## Density of states near the Fermi level, density and lattice parameter a for a set of crystals of the Cu3Au type

For 8 crystals of the Cu3Au type, the density of states near the Fermi level, density and lattice parameter a were calculated in VASP at the SCAN level and are listed below. Unlike the other columns, the mean atomic mass is taken from the formula rather than calculated.

| crystal | DOS within 0.2 eV of the Fermi level (states/eV per atom) | density (g/cm³) | a (Å) | mean atomic mass (u) |
|---|---|---|---|---|
| Ag3As | 0.29 | 9.625 | 4.10 | 99.6 |
| TaIr3 | 0.30 | 22.023 | 3.85 | 189.4 |
| NbIr3 | 0.33 | 19.421 | 3.85 | 167.4 |
| YGa3 | 0.39 | 6.517 | 4.23 | 74.5 |
| VIr3 | 0.46 | 19.613 | 3.76 | 156.9 |
| HgBi3 | 0.67 | 11.646 | 4.90 | 206.9 |
| ZrHg3 | 0.80 | 13.650 | 4.38 | 173.2 |
| CdPt3 | 0.92 | 18.535 | 3.97 | 174.4 |

Crystals with a higher density mostly have a smaller lattice parameter a, though not in every case. Against the tendency, HgBi3 shows a higher density than YGa3 (11.646 g/cm³ vs. 6.517 g/cm³), while its lattice parameter a is larger (4.90 Å vs. 4.23 Å).

The 3 crystals that contain iridium have a mean lattice parameter a of 3.82 Å. The others average 4.32 Å. Lattice parameter a ranges from 3.76 Å for VIr3 up to 4.90 Å for HgBi3.